**Estimated Vickers hardness, density and Debye temperature across a set of crystals that contain germanium**

This section looks at 6 crystals that contain germanium. For each of them, the estimated Vickers hardness, density and Debye temperature were calculated with r2SCAN, using the unnamed code.

| crystal | structure | estimated Vickers hardness (GPa) | density (g/cm³) | elastic Debye temperature (K) |
|---|---|---|---|---|
| GeC7 | P-43m | 49.8 | 4.556 | 1442 |
| Si7GeC8 | P3m1 | 29.7 | 3.603 | 1103 |
| Si3Ge3N8 | C2 | 20.6 | 4.733 | 814 |
| Si9Ge2Sn | Cm | 9.3 | 3.308 | 509 |
| Si9Ge2Sn | P31m | 9.2 | 3.314 | 507 |
| SiGe2Sn | Cm | 7.3 | 4.918 | 355 |

The density and the estimated Vickers hardness do not seem to be related in any clear way for these crystals. The highest density is found for SiGe2Sn and the lowest for Si9Ge2Sn (Cm), with values of 4.918 g/cm³ and 3.308 g/cm³.